Work function and density of states near the Fermi level across a set of films with (11-20) faces

Here we look at 12 films with (11-20) faces. For each one, the table gives the work function and density of states near the Fermi level, calculated with RPBE using GPAW. The atomic positions and cell shapes come from an earlier relaxation with PBE.

| crystal | crystal structure | film | work function (eV) | DOS within 0.2 eV of the Fermi level (states/eV per atom) |
|---|---|---|---|---|
| NiAuSn2(11-20) | P-3m1 | 10.4 Å | 4.36 | 0.604 |
| HfGa(11-20) | WC type | 7.8 Å | 3.08 | 0.820 |
| ScVC2(11-20) | R-3m | 9.2 Å | 3.33 | 0.269 |
| VN(11-20) | WC type | 4.1 Å | 3.85 | 1.045 |
| CoRh(11-20) | WC type | 4.0 Å | 4.26 | 1.323 |
| AuSbTe2(11-20) | R3m | 6.2 Å | 4.61 | 0.502 |
| LiPt(11-20) | WC type | 8.3 Å | 3.67 | 0.532 |
| RuBiO3(11-20) | R3c | 11.6 Å | 4.60 | 0.632 |
| HfAl(11-20) | WC type | 10.7 Å | 3.18 | 0.634 |
| HfMoC(11-20) | P3m1 | 6.3 Å | 3.23 | 0.708 |
| Al2AsP(11-20) | R-3m | 16.4 Å | 4.46 | 0.356 |
| TaSiC2(11-20) | P6_3mc | 6.4 Å | 3.83 | 0.248 |

Sorting the crystals by work function does not bring any order into the density of states near the Fermi level. In this table, the two properties are not clearly related. VN(11-20) and TaSiC2(11-20) have nearly the same work function, 3.85 eV and 3.83 eV, but their density of states near the Fermi level differs clearly: 1.045 states/eV per atom against 0.248 states/eV per atom.